### Distance to the site's neighbours and change in volume per atom of point defects in crystals that contain gold: calculated values

This exercise uses calculated data for 9 point defects in crystals that contain gold. The table gives distance to the site's neighbours and change in volume per atom, obtained with PBE in SIESTA.

| crystal | crystal structure | defect | mean distance to neighbours (Å) | change in volume (%) |
|---|---|---|---|---|
| La2AuPt | Amm2 | 12.5% Sr | 3.241 | 0.587 |
| LaAuSn | P6_3mc | 8.33% Li, +1.2% biaxial strain in the (0001) plane | 3.066 | −0.018 |
| Au | Cmcm | 12.5% Ag, +0.8% biaxial strain in the (11-20) plane | 2.960 | −0.254 |
| Au5Sn | R32 | In-doped, cell of 24 atoms | 2.971 | −0.298 |
| CuAuSn2 | P3m1 | 16.7% In | 2.771 | −0.509 |
| AuBiO3 | Ama2 | 16.7% N | 2.005 | −0.547 |
| Li3Au | Fm-3m | Pt-doped, cell of 32 atoms | 2.651 | −0.889 |
| LuInAu2 | Heusler | 25% Sc | 2.938 | −1.286 |
| CuAu5Sn6 | P-3m1 | 20% Pd | 2.815 | −2.355 |

The change in volume per atom ranges from −2.355 % for CuAu5Sn6 with 20% Pd to 0.587 % for La2AuPt with 12.5% Sr. So La2AuPt with 12.5% Sr has the largest value, and CuAu5Sn6 with 20% Pd has the smallest. Next we compare the distance to the site's neighbours with the change in volume per atom. Crystals with a larger distance to the site's neighbours mostly have a larger change in volume per atom as well. CuAu5Sn6 with 20% Pd and AuBiO3 with 16.7% N run against this tendency. Although CuAu5Sn6 with 20% Pd has the larger distance to the site's neighbours (2.815 Å, compared with 2.005 Å for AuBiO3 with 16.7% N), its change in volume per atom of −2.355 % is smaller than the −0.547 % of AuBiO3 with 16.7% N. We find the same kind of exception for LuInAu2 with 25% Sc and CuAuSn2 with 16.7% In. Here LuInAu2 with 25% Sc has the larger distance to the site's neighbours, 2.938 Å compared with 2.771 Å. Its change in volume per atom should then follow the tendency. Instead, the change in volume per atom of LuInAu2 with 25% Sc is smaller, at −1.286 % compared with −0.509 % for CuAuSn2 with 16.7% In. Compare CuAuSn2 with 16.7% In and CuAu5Sn6 with 20% Pd. Their distances to the site's neighbours are nearly equal, 2.771 Å and 2.815 Å. Their changes in volume per atom differ clearly, −0.509 % against −2.355 %.